# Density of states near the Fermi level, formation energy, density and mean nearest-neighbour distance of crystals of four elements

For 18 crystals of four elements, this entry gives density of states near the Fermi level, formation energy, density and mean nearest-neighbour distance as obtained from PBEsol calculations in GPAW 26.7.0.

| crystal | DOS within 0.2 eV of the Fermi level (states/eV per atom) | formation energy (eV/atom) | density (g/cm³) | mean nearest-neighbour distance (Å) |
|---|---|---|---|---|
| Cu4AgPdSn2 (R3m) | 0.281 | -0.05 | 9.7 | 2.66 |
| W2MoSi5Ge (Cm) | 0.102 | -0.42 | 9.2 | 2.60 |
| Sr3Sc3In2C2 (P-4m2) | 0.964 | -0.10 | 4.6 | 2.58 |
| TiAlBi2O6 (C2/m) | 0.308 | -2.07 | 8.4 | 2.00 |
| GaFe4Os2Sn (Amm2) | 0.951 | 0.14 | 12.3 | 2.53 |
| AlBSbN (R3m) | 0.145 | -0.22 | 5.0 | 1.84 |
| HfNb2CN2 (P-3m1) | 0.361 | -1.27 | 10.2 | 2.20 |
| HfNiSiGe (P2_1/m) | 0.472 | -0.46 | 8.7 | 2.42 |
| TiNbAl2Co4 (Pmm2) | 0.929 | -0.28 | 7.1 | 2.48 |
| Al6CoNiRu (P3m1) | 0.524 | -0.32 | 4.6 | 2.44 |
| SrAl2GaAs (P3m1) | 0.270 | -0.39 | 4.1 | 2.67 |
| VSnPbC (P3m1) | 0.783 | 0.77 | 8.0 | 2.21 |
| ZrVWC2 (R3m) | 0.333 | -0.42 | 9.7 | 2.12 |
| Rb2GaAuH6 (Fm-3m) | 0.143 | -0.07 | 5.8 | 2.11 |
| TiNbVN3 (Imm2) | 0.553 | -1.41 | 6.8 | 2.08 |
| TiTaAlW (P4mm) | 0.575 | -0.22 | 11.3 | 2.74 |
| In2Ni3Ag3Sb2 (Pmm2) | 0.394 | 0.03 | 8.6 | 2.59 |
| TiAlCoCu (Pmm2) | 0.755 | -0.22 | 6.4 | 2.41 |

In this set, the density does not follow the mean nearest-neighbour distance in any recognizable way. Averaged over the 3 crystals that contain tungsten, the density is 10.1 g/cm³, against 7.4 g/cm³ for the rest. W2MoSi5Ge and Sr3Sc3In2C2 have nearly the same mean nearest-neighbour distance, 2.60 Å and 2.58 Å, but clearly different densities, 9.2 g/cm³ and 4.6 g/cm³. GaFe4Os2Sn shows the highest density in the table (12.3 g/cm³), while SrAl2GaAs shows the lowest (4.1 g/cm³).

Such calculations leave open whether every crystal here can be made. Several are known only on paper.